## Defect formation energy, outward shift of the neighbours, density of states near the Fermi level and maximum shift of a host atom for a set of point defects in crystals that contain tungsten

Calculations with PBEsol, performed in GPAW, yield the defect formation energy, outward shift of the neighbours, density of states near the Fermi level and maximum shift of a host atom of the 10 point defects in crystals that contain tungsten listed below.

| crystal | crystal structure | defect | defect formation energy (eV) | mean outward shift of neighbours (Å) | DOS within 0.4 eV of the Fermi level (states/eV per atom) | max. shift of a host atom (Å) |
|---|---|---|---|---|---|---|
| TiTa2WSi4 | Pmm2 | Ta-on-Ti antisite, cell of 32 atoms | 0.494 | 0.0 | 0.45 | 0.04 |
| W2Si3Ge | Amm2 | Si-on-W antisite (next to 2 Ge and 8 Si), cell of 36 atoms | 4.382 | 0.0 | 0.24 | 0.06 |
| WSiC2 | P3m1 | C vacancy (next to 4 Si), −0.5% biaxial strain in the (0001) plane, cell of 31 atoms | 2.121 | 0.2 | 0.36 | 0.62 |
| WMoB4 | P-3m1 | Mo vacancy, cell of 47 atoms | 3.320 | 0.0 | 0.27 | 0.08 |
| TaWMo | I4mm | Mo-on-W antisite, cell of 27 atoms | -0.064 | 0.0 | 0.43 | 0.00 |
| W4Si5Ge3 | Pm | Si-on-W antisite (site 1 of 4), cell of 24 atoms | 4.154 | 0.0 | 0.30 | 0.21 |
| Al10WMo | P312 | W-on-Al antisite (site 2 of 5), cell of 36 atoms | 0.954 | 0.0 | 0.30 | 0.05 |
| Ti2WSi6 | C222 | Ti-on-W antisite, cell of 36 atoms | -0.606 | 0.0 | 0.30 | 0.03 |
| WSi2 | I4/mmm | Si vacancy, −0.5% biaxial strain in the (001) plane, cell of 26 atoms | 2.087 | 0.0 | 0.33 | 0.13 |
| W2MoSi6 | Fmmm | W vacancy, cell of 26 atoms | 3.466 | 0.0 | 0.16 | 0.05 |

Crystals with a higher defect formation energy tend to have a larger maximum shift of a host atom as well. A counterexample is provided by the Si-on-W antisite in W2Si3Ge and the C vacancy in WSiC2. The defect formation energy is 4.382 eV for the Si-on-W antisite in W2Si3Ge and 2.121 eV for the C vacancy in WSiC2, so that of the Si-on-W antisite in W2Si3Ge is higher. The maximum shift of a host atom is 0.06 Å for the Si-on-W antisite in W2Si3Ge and 0.62 Å for the C vacancy in WSiC2, so that of the Si-on-W antisite in W2Si3Ge is smaller. For the C vacancy in WSiC2 and the Si vacancy in WSi2, nearly equal values of defect formation energy (2.121 eV, 2.087 eV) are accompanied by clearly different values of maximum shift of a host atom (0.62 Å, 0.13 Å). The highest defect formation energy in the table belongs to the Si-on-W antisite in W2Si3Ge, with 4.382 eV, and the lowest to the Ti-on-W antisite in Ti2WSi6, with -0.606 eV.